**A table of crystals of three elements and their effective electron mass and formation energy**

Here are 9 crystals of three elements with their effective electron mass and formation energy. None of these numbers were measured. They come from PBE calculations run in CP2K.

\begin{tabular}{lrr}
\hline
crystal & electron mass (mₑ) & formation energy (eV/atom) \\
\hline
ScAuO3 (C2/c) & 1.2 & -1.7208 \\
ZrTiO4 (R-3m) & 1.0 & -3.0376 \\
Zr3HfO8 (P-4m2) & 0.9 & -3.4441 \\
BaSi2O5 (C2/m) & 0.5 & -2.5844 \\
Al3InO6 (R3) & 0.3 & -2.5660 \\
Sc4GaN5 (R3m) & 0.3 & -1.4279 \\
Y5GaN6 (Cm) & 0.3 & -1.3921 \\
GaAl3N4 (P3m1) & 0.3 & -1.1702 \\
Zn6TeSe5 (P3m1) & 0.1 & -0.6585 \\
\hline
\end{tabular}

As a rule, the effective electron mass goes down as the formation energy goes up. It is a tendency, not a law. ScAuO3 and Zr3HfO8 go against the trend. The formation energy is -1.7208 eV/atom for ScAuO3 and -3.4441 eV/atom for Zr3HfO8. But the effective electron mass is 1.2 mₑ for ScAuO3 and 0.9 mₑ for Zr3HfO8, so it is larger for ScAuO3. Zn6TeSe5 has the highest formation energy in the table, at -0.6585 eV/atom. Zr3HfO8 has the lowest, at -3.4441 eV/atom.